## A look at band gap and volume per atom in crystals that contain sulfur

The following table brings together 12 crystals that contain sulfur, with band gap and volume per atom for each, as calculated with r2SCAN in the program VASP.

```
crystal	structure	band gap (eV)	volume per atom (Å³)
NaSbS2	P4/mmm	0.0	21.3
Sn3SeS2	P-3m1	0.0	25.4
Ni3S4	C2/m	0.0	14.3
V2S5	I4/mmm	0.0	28.9
Tl4Se3S	Fmm2	0.5	28.8
Cd2TeS	P-4m2	0.9	30.1
MgCdHgS3	P3m1	1.1	24.7
ScCuS2	I-42d	1.3	20.9
LiBiS2	R-3m	1.8	21.4
LiInS2	I-42d	2.7	22.8
Rb2Li2SeS	Pmm2	3.1	25.0
MgS	P6_3mc	4.2	22.6
```

No consistent relation between the band gap and the volume per atom emerges from these values. At one end of the range stands Cd2TeS, whose volume per atom of 30.1 Å³ is the largest here. At the other end is Ni3S4, with 14.3 Å³.